**Mean nearest-neighbour distance and surface energy of films with (010) faces**

Calculated values of mean nearest-neighbour distance and surface energy for 13 films with (010) faces follow. Method: PET-OMAD-S, program: UPET 0.3.1.

| crystal | crystal structure | film | mean nearest-neighbour distance (Å) | surface energy (J/m²) |
|---|---|---|---|---|
| Zr3Hf3SiC2N3(010) | Cm | 10.0 Å | 2.18 | 3.217 |
| NbMo(010) | Cmmm | 18.2 Å | 2.73 | 2.564 |
| PtIrSi2(010) | Pmc2_1 | 12.0 Å | 2.36 | 2.352 |
| NiPtSi2(010) | Pmc2_1 | 5.9 Å | 2.30 | 2.210 |
| PdPtSi2(010) | Pmc2_1 | 12.0 Å | 2.40 | 2.120 |
| OsP2(010) | Pnnm | 11.8 Å | 2.26 | 2.036 |
| Zr3HfO8(010) | Immm | 3.5 Å | 2.04 | 1.953 |
| PdPtSiGe(010) | Pmc2_1 | 12.2 Å | 2.43 | 1.655 |
| SiGeO4(010) | Pc | 14.1 Å | 1.65 | 1.501 |
| Ba2LaNbO6(010) | C2/m | 9.1 Å | 2.15 | 0.950 |
| GaIn2AsP2(010) | Imm2 | 18.4 Å | 2.44 | 0.712 |
| In3AsP2(010) | Imm2 | 12.6 Å | 2.55 | 0.684 |
| Na6ZnSn2(010) | C2/m | 10.9 Å | 2.91 | 0.378 |

The surface energy and the mean nearest-neighbour distance do not follow each other in any clear way here. Mean surface energy: 2.176 J/m² for the 6 entries that contain silicon, 1.325 J/m² for the rest. Zr3Hf3SiC2N3(010) has the highest surface energy in the table, 3.217 J/m², and Na6ZnSn2(010) the lowest, 0.378 J/m².